For 11 crystals that contain molybdenum, the table reports the elastic constant C33, minimum optical phonon frequency and mean nearest-neighbour distance. These are calculated values: MACE was used with MACE-MPA-0 throughout.

| crystal | C33 (GPa) | min. optical phonon at Γ (cm⁻¹) | mean nearest-neighbour distance (Å) |
|---|---|---|---|
| La2Al8Mo (P4/mmm) | 117.66 | 84 | 2.8713 |
| Pd8Mo (I4/mmm) | 226.71 | 102 | 2.7259 |
| CoCuPtMo9 (P4mm) | 255.44 | 65 | 2.7153 |
| Fe3Mo3Sn2 (R-3m) | 288.58 | 76 | 2.6196 |
| Cr5Mo3 (P4/mmm) | 473.57 | 78 | 2.5739 |
| WMoSiC (P3m1) | 334.52 | 102 | 2.2913 |
| RuMoSiC (P3m1) | 359.29 | 99 | 2.2519 |
| HfTa2MoC4 (R3m) | 563.08 | 70 | 2.2289 |
| HfMo2CN2 (P-3m1) | 459.14 | 62 | 2.1735 |
| Ta2VMoC2 (P3m1) | 477.03 | 69 | 2.1311 |
| TiCrMoN3 (P3m1) | 272.72 | 46 | 2.0775 |

As a general tendency, the elastic constant C33 is lower where the mean nearest-neighbour distance is larger. Compare Cr5Mo3 with TiCrMoN3. Although Cr5Mo3 has the larger mean nearest-neighbour distance (2.5739 Å, against 2.0775 Å for TiCrMoN3), its elastic constant C33 of 473.57 GPa is higher than the 272.72 GPa of TiCrMoN3.